# Calculated density of states near the Fermi level and work function for films with (100) faces

The table lists the density of states near the Fermi level and work function of 18 films with (100) faces, calculated with LDA in VASP 6.6.1. All calculations used structures previously relaxed with PBEsol.

| crystal | crystal structure | film | DOS within 0.2 eV of the Fermi level (states/eV per atom) | work function (eV) |
|---|---|---|---|---|
| TlCu2Te2(100) | I4/mmm | 7.8 Å | 0.53 | 5.15 |
| GaSb(100) | I-4m2 | 10.9 Å | 0.43 | 4.61 |
| NiSi(100) | Pnma | 7.7 Å | 0.58 | 5.06 |
| Fe2TeSe(100) | Pmmn | 3.9 Å | 1.02 | 4.71 |
| PdF2(100) | P4_2/mnm | 12.0 Å | 0.74 | 7.06 |
| Y3Au2(100) | P4/mbm | 4.0 Å | 1.15 | 3.42 |
| FeNi(100) | P4/nmm | 7.3 Å | 1.32 | 4.67 |
| TiNiGe2(100) | Pmn2_1 | 3.9 Å | 0.65 | 4.74 |
| ZrPtSi2(100) | Pmn2_1 | 4.1 Å | 0.46 | 4.68 |
| YCuAs2(100) | P4/nmm | 7.7 Å | 0.37 | 4.24 |
| BaNiAgP2(100) | I-4m2 | 4.1 Å | 0.70 | 4.60 |
| LaMnAs(100) | P4/nmm | 10.0 Å | 0.99 | 2.92 |
| MgZnPb2(100) | – | 11 Å, Zn at the surface | 0.43 | 4.28 |
| HfTi2Nb3C6(100) | C2/m | 19.9 Å | 0.27 | 4.24 |
| MoP2(100) | C2/m | 7.4 Å | 0.44 | 4.90 |
| ThSb2(100) | – | 9 Å, Sb at the surface | 0.68 | 5.02 |
| Zr3Ga2(100) | P4/mbm | 3.6 Å | 1.59 | 4.05 |
| NbSiAs(100) | P4/nmm | 5.2 Å | 0.83 | 4.78 |

In this set of crystals, work function and density of states near the Fermi level appear to be unrelated. Averaged over the 3 crystals that contain arsenic, the work function is 3.98 eV, compared with 4.75 eV for the rest.